# Point defects in crystals that contain oxygen: maximum atomic spin moment and maximum atomic orbital moment

The maximum atomic spin moment and maximum atomic orbital moment were calculated for 13 point defects in crystals that contain oxygen. The method is PBEsol+SOC. The program is VASP 6.6.1. The structures come from an earlier relaxation with HSE06.

| crystal | crystal structure | defect | max. spin moment of an atom (μB) | max. orbital moment of an atom (μB) |
|---|---|---|---|---|
| ZnAl2O4 | spinel | Co-doped, cell of 28 atoms | 2.5 | 0.169 |
| HfO2 | P4_2/nmc | Cr-doped, cell of 24 atoms | 1.8 | 0.038 |
| Ta2O5 | Pmmn | 25% Cr | 1.0 | 0.014 |
| PbTiO3 | P4mm | 25% V | 0.9 | 0.043 |
| YTaO4 | C2/c | Mo-doped, cell of 24 atoms | 0.7 | 0.037 |
| Lu2Si2O7 | P4_12_12 | Si vacancy, cell of 43 atoms | 0.7 | 0.007 |
| SiO2 | P4_12_12 | 25% Nb | 0.6 | 0.000 |
| V2O5 | C2/c | 10% N | 0.6 | 0.001 |
| LaVO4 | P2_1/c | Sn-doped, cell of 24 atoms | 0.5 | 0.001 |
| LiTaO3 | R3c | 25% Ga | 0.5 | 0.003 |
| Li3PO4 | Pmn2_1 | N-doped, cell of 32 atoms | 0.5 | 0.000 |
| LiH3C3N3ClO3 | R3m | S-doped, cell of 56 atoms | 0.5 | 0.001 |
| SnO2 | P4_2/mnm | As-doped, cell of 24 atoms | 0.3 | 0.006 |

The maximum atomic orbital moment and the maximum atomic spin moment tend to rise together. A larger maximum atomic orbital moment mostly goes with a larger maximum atomic spin moment. The tendency does not hold for As-doped SnO2 and SiO2 with 25% Nb. The maximum atomic orbital moment of As-doped SnO2 is larger (0.006 μB, against 0.000 μB for SiO2 with 25% Nb). Its maximum atomic spin moment is smaller (0.3 μB, against 0.6 μB).